# Crystals of space group P-6m2: elastic constant C13 and Young's modulus

The table lists elastic constant C13 and Young's modulus for 13 crystals of space group P-6m2, calculated with MACE-MPA-0 in MACE.

| crystal | C13 (GPa) | Young's modulus (GPa) |
|---|---|---|
| TiNb2N3 | 193 | 380.3 |
| GaInAg2O4 | 70 | 100.0 |
| Al2Ni7Sn2 | 66 | 111.4 |
| Sc2CuAgO4 | 80 | 99.6 |
| Mn2TeSe | 28 | 61.3 |
| Li7Mg | 6 | 13.1 |
| Co2NiPd | 117 | 244.4 |
| Ti4ZnPbC2 | 85 | 187.9 |
| SiSn | 33 | 58.6 |
| ZrVN2 | 126 | 296.0 |
| Ag2AuSn | 55 | 35.6 |
| Co6WMo | 156 | 346.0 |
| In2Ni3Pd | 50 | 109.5 |

The Young's modulus is highest for TiNb2N3 (380.3 GPa) and lowest for Li7Mg (13.1 GPa). On the whole, the Young's modulus is higher where the elastic constant C13 is higher. Sc2CuAgO4 is an exception: its elastic constant C13 is higher than that of Al2Ni7Sn2 (80 GPa against 66 GPa), yet its Young's modulus is lower (99.6 GPa against 111.4 GPa). Averaged over the 3 crystals that contain tin, the Young's modulus is 68.5 GPa. Over the others it is 183.8 GPa.